## The formation energy and density of crystals of space group Pmn2_1

For 10 crystals of space group Pmn2_1 we have calculated the formation energy and density with r2SCAN+D3(BJ), using the unnamed plane-wave code, and the results are collected in the following table. The mean atomic mass is not a calculated result. It follows directly from the formula.

```
crystal    formation energy (eV/atom)  density (g/cm³)  mean atomic mass (u)
CdSO4                           -1.58            4.790                    35
ZnCu2SiS4                       -0.73            4.111                    44
ScInN2                          -1.02            5.253                    47
ZrTiSi2                         -0.92            5.084                    49
ZnAg2SiS4                       -0.65            4.454                    55
NbIr2BiS8                       -0.66            6.341                    79
W2TeS3                          -0.74            8.233                    99
MoTeSe                          -0.45            6.980                   101
BiSbS2I2                        -0.60            5.859                   108
WSe2                            -0.52            8.942                   114
```

Which crystal has the highest density? It is WSe2, at 8.942 g/cm³. The lowest belongs to ZnCu2SiS4, at 4.111 g/cm³. There is a trend here. As the mean atomic mass goes up, the density tends to go up too. Expect some exceptions. Not every pair follows the trend. For ZnAg2SiS4 the mean atomic mass is 55 u and the density is 4.454 g/cm³. For ScInN2 they are 47 u and 5.253 g/cm³. So ZnAg2SiS4 has the higher mean atomic mass, but its density is lower. Compare ZnAg2SiS4 and ScInN2. The atoms of ZnAg2SiS4 are heavier, yet ZnAg2SiS4 is less dense. The volume per atom settles it: 20.388 Å³ for ZnAg2SiS4, 14.841 Å³ for ScInN2. We see the same kind of exception for BiSbS2I2 and W2TeS3. The mean atomic mass is higher for BiSbS2I2 (108 u) than for W2TeS3 (99 u). The density does not follow. It is lower for BiSbS2I2 (5.859 g/cm³) than for W2TeS3 (8.233 g/cm³). The lower density of BiSbS2I2 comes from roomier packing alone. Its volume per atom is 30.640 Å³, against 19.882 Å³ for W2TeS3. This outweighs its heavier atoms. Look at the 3 crystals that contain silicon. On average their density is 4.550 g/cm³. For all the others it is 6.628 g/cm³.